The band gap and ionisation energy shown below were computed for 9 sheets that contain bismuth using PBE0@PBE in GPAW. All calculations start from crystal structures that were first relaxed with r2SCAN+D3(BJ).

| crystal | form | band gap (eV) | ionisation energy (eV) |
|---|---|---|---|
| BiSb3Te3Se3 | 2 layers | 1.18 | 5.47 |
| BiSb3Te6 | single layer | 1.77 | 5.61 |
| BiBr3 | single layer | 4.49 | 8.11 |
| Bi3SbTe6 | single layer | 1.91 | 5.86 |
| Bi5SbTe9 | single layer | 1.83 | 5.81 |
| Bi2Se3 | 3 layers | 1.42 | 6.15 |
| BiClO | 2 layers | 4.34 | 8.52 |
| Bi2Sb2Te5S | single layer | 1.66 | 5.61 |
| Bi2Sb4Te3Se6 | single layer | 1.78 | 6.03 |

The ionisation energy ranges from 5.47 eV for BiSb3Te3Se3 to 8.52 eV for BiClO. A higher ionisation energy generally goes along with a larger band gap in this set. Among the departures from this tendency is Bi2Se3. Its ionisation energy of 6.15 eV exceeds the 5.81 eV of Bi5SbTe9, whereas its band gap (1.42 eV) is smaller than the 1.83 eV found for Bi5SbTe9.